The table below lists the gap between filled and empty levels and maximum atomic spin moment of 11 point defects in crystals that contain magnesium, all calculated with HSE06@PBE in GPAW 26.7.0. The structures themselves come from an earlier relaxation with r2SCAN, not with the method used here.

| crystal | crystal structure | defect | gap between filled and empty levels (eV) | max. spin moment of an atom (μB) |
|---|---|---|---|---|
| MgF2 | P3_121 | 5.56% O | 3.9 | 0.52 |
| Mg2Zr3O8 | P6_3mc | Zr vacancy, cell of 25 atoms | 1.3 | 0.47 |
| MgZn3Cl8 | P1 | S-doped, cell of 24 atoms | 2.3 | 0.46 |
| Mg4ZnO5 | C2/m | Ag-doped, cell of 30 atoms | 1.5 | 0.40 |
| Mg4AsBr3Cl2 | P-62m | Mg vacancy (next to 2 As and 3 Br), cell of 29 atoms | 1.9 | 0.28 |
| Mg2ZrO4 | I-42d | 12.5% N | 2.6 | 0.27 |
| MgSe2 | Pa-3 | I-doped, cell of 24 atoms | 1.1 | 0.26 |
| Na2MgSe2 | Ibam | As-doped, cell of 30 atoms | 1.0 | 0.25 |
| Mg2SiGeN4 | P2_1 | Bi-doped, cell of 32 atoms | 1.0 | 0.24 |
| SrMg2N2 | P4mm | Si-doped, cell of 40 atoms | 0.8 | 0.16 |
| MgSiN2 | Pna2_1 | 12.5% Sb | 1.2 | 0.14 |

The maximum atomic spin moment ranges from 0.14 μB for MgSiN2 with 12.5% Sb up to 0.52 μB for MgF2 with 5.56% O. Crystals with a larger maximum atomic spin moment mostly have a larger gap between filled and empty levels as well, though not in every case. A case that breaks the pattern is the Zr vacancy in Mg2Zr3O8. Its maximum atomic spin moment is larger than that of Mg2ZrO4 with 12.5% N (0.47 μB vs. 0.27 μB), and still its gap between filled and empty levels is smaller, 1.3 eV against 2.6 eV for Mg2ZrO4 with 12.5% N. Split the table by whether the crystals contain nitrogen: the 3 that do average 0.18 μB in maximum atomic spin moment, the others 0.36 μB.